## Density of states near the Fermi level and formation energy across a set of crystals that contain germanium

The table lists 11 crystals that contain germanium together with their density of states near the Fermi level and formation energy, as calculated with rev-vdW-DF2 in Quantum ESPRESSO.

| crystal | DOS within 0.2 eV of the Fermi level (states/eV per atom) | formation energy (eV/atom) |
|---|---|---|
| ScGe2BiS5 (R3m) | 0.23 | -0.822 |
| Ga2GeS4 (R-3m) | 0.14 | -0.554 |
| GaInGe2Te5 (R3m) | 0.30 | -0.168 |
| InGe2BiTe5 (R3m) | 0.25 | -0.160 |
| GaGeSbTe4 (R3m) | 0.42 | -0.123 |
| Si3GeSnC3 (R3m) | 0.24 | -0.016 |
| GeTe3S (Cm) | 0.29 | -0.010 |
| ZnGeSb2 (P-4m2) | 0.44 | 0.151 |
| VGaGe2 (R3m) | 0.67 | 0.188 |
| HfGeSnC (P3m1) | 0.57 | 0.406 |
| GePb3C4 (Pmm2) | 0.34 | 0.961 |

None of the other crystals reaches the formation energy of GePb3C4, which is 0.961 eV/atom, and none goes below that of ScGe2BiS5, which is -0.822 eV/atom. As a rough rule here, the higher the density of states near the Fermi level, the higher the formation energy. A case that breaks the pattern is GaInGe2Te5 next to Si3GeSnC3. Its density of states near the Fermi level is higher, 0.30 states/eV per atom compared with 0.24 states/eV per atom, and still its formation energy is lower, -0.168 eV/atom compared with -0.016 eV/atom. GeTe3S and GaGeSbTe4 break the tendency too, since GaGeSbTe4 reaches the higher density of states near the Fermi level (0.42 states/eV per atom against 0.29 states/eV per atom) but ends up with the lower formation energy (-0.123 eV/atom against -0.010 eV/atom). The mean formation energy is 0.450 eV/atom among the 3 crystals that contain carbon and -0.187 eV/atom among those that don't.